The table lists the mean nearest-neighbour distance, surface energy and minimum direct gap of 9 films that contain cadmium, which we calculate with PBEsol in VASP 6.6.1.

```
crystal,crystal structure,film,mean nearest-neighbour distance (Å),surface energy (J/m²),minimum direct gap (eV)
CdTe(110),zinc blende,11.5 Å,2.78,0.28,1.3
Cd5Te4S(11-20),R3m,6.8 Å,2.69,0.28,1.5
CdSe(11-20),wurtzite,8.6 Å,2.59,0.30,1.6
Cd5Se2S3(010),Cm,4.2 Å,2.48,0.32,2.0
MgZnCd2S4(010),Cm,10.0 Å,2.38,0.43,2.2
Cd2Pb3Te4Se(11-20),R-3m,6.6 Å,2.86,0.43,0.3
Al2CdSnSb4(010),Cm,4.5 Å,2.67,0.44,1.2
V2Cd2O7(110),C2/m,10.9 Å,1.80,0.45,2.7
Mg2ZnCdO4(110),P4mm,8.8 Å,2.09,0.64,1.8
```

In most cases, a larger mean nearest-neighbour distance goes with a smaller minimum direct gap. CdTe(110) and Al2CdSnSb4(010) go against this tendency. The mean nearest-neighbour distance of CdTe(110) is larger (2.78 Å against 2.67 Å), yet its minimum direct gap is larger (1.3 eV against 1.2 eV). Cd2Pb3Te4Se(11-20) has the largest mean nearest-neighbour distance in the table, 2.86 Å, and V2Cd2O7(110) has the smallest mean nearest-neighbour distance, 1.80 Å.